Listed: 7 crystals of space group I4mm that contain iodine, with their band gap, mean nearest-neighbour distance and lattice parameter c from PBEsol calculations in GPAW 26.7.0.

```
crystal     band gap (eV)  mean nearest-neighbour distance (Å)    c (Å)
SrPI                0.000                                2.752  11.0918
Ba4ICl3F4           4.600                                2.853  14.8275
Cs2Au2I5Cl          0.404                                2.893  11.5439
Ba4I3ClF4           4.054                                2.915  15.9246
Cs2GeI5Br           0.000                                2.971  11.4547
Cs2SnI5Br           0.000                                3.078  11.4348
Cs2PbI5Br           0.000                                3.158  11.7651
```

The largest lattice parameter c belongs to Ba4I3ClF4, at 15.9246 Å. The smallest belongs to SrPI, at 11.0918 Å. In most cases, the crystal with the larger band gap also has the larger lattice parameter c.

Counterexample: Ba4ICl3F4 and Ba4I3ClF4. Band gap: 4.600 eV and 4.054 eV. Lattice parameter c: 14.8275 Å and 15.9246 Å. So Ba4ICl3F4 has the larger band gap and yet the smaller lattice parameter c. Along Cs2GeI5Br 11.4547 Å, Cs2SnI5Br 11.4348 Å, Cs2PbI5Br 11.7651 Å, where one element is replaced by the next in its group, the lattice parameter c goes up and down.